# Crystals of two elements: formation energy, density and volume per atom

For 7 crystals of two elements, the following table gives the formation energy, density and volume per atom as calculated with PBEsol in ABINIT. Keep in mind that the mean atomic mass column is taken from the formula, not from the calculations.

```
crystal           mean atomic mass (u)  formation energy (eV/atom)  density (g/cm³)  volume per atom (Å³)
Cu7Ge (Fm-3m)                     64.7                      −0.016             9.16                  11.7
NaSi (rock salt)                  25.5                       0.945             1.75                  24.2
TaPd2 (Immm)                     131.3                      −0.483            14.27                  15.3
WN (wurtzite)                     98.9                      −0.250            14.22                  11.6
Mg3As2 (P-3m1)                    44.6                      −0.608             3.52                  21.0
Ta5Mo3 (P4/mmm)                  149.1                      −0.163            14.89                  16.6
AlGe (Cmmm)                       49.8                       0.152             4.75                  17.4
```

The volume per atom and the density mostly pull in opposite directions here: a larger volume per atom usually comes with a lower density. Ta5Mo3 goes against this: its volume per atom is larger than that of Cu7Ge (16.6 Å³ against 11.7 Å³), yet its density is higher (14.89 g/cm³ against 9.16 g/cm³). Although the atoms of Ta5Mo3 take up more room than those of Cu7Ge, Ta5Mo3 is the denser of the two. This is because its mean atomic mass is higher: 149.1 u compared with 64.7 u. Density is mean atomic mass over volume per atom, so the mass wins out here. The volume per atom ranges from 11.6 Å³ for WN up to 24.2 Å³ for NaSi.